Band gaps of crystals that contain carbon

Using VASP with G0W0@PBEsol, we calculated the band gaps for 11 crystals that contain carbon. The table shows what came out. The geometries were not relaxed in this step, but earlier with PBEsol. The mean atomic mass in the table is not a result of the calculations. It follows directly from the formula.

| crystal | structure | band gap (eV) | mean atomic mass (u) |
|---|---|---|---|
| ZrSiC2 | R3m | 1.384 | 35.83 |
| CO2 | P3_221 | 9.049 | 14.67 |
| TiC | zinc blende | 0.907 | 29.94 |
| GeC | zinc blende | 2.306 | 42.32 |
| Si2CO6 | C222 | 8.853 | 18.24 |
| HfC | zinc blende | 0.652 | 95.25 |
| SiC | zinc blende | 2.231 | 20.05 |
| BC2N | P222_1 | 3.527 | 12.21 |
| SnC | zinc blende | 1.281 | 65.36 |
| MgC2 | C2/c | 4.468 | 16.11 |
| HfSiC2 | P6_3mc | 1.456 | 57.65 |

The band gap spans from 0.652 eV for HfC to 9.049 eV for CO2. The band gap and the mean atomic mass mostly move in opposite directions here. HfSiC2 and TiC go against this. Although HfSiC2 has the larger band gap of the two, 1.456 eV against 0.907 eV, its mean atomic mass is higher, 57.65 u against 29.94 u. Along SiC 2.231 eV, GeC 2.306 eV, SnC 1.281 eV, where a single element moves down its group, the band gap follows no steady direction.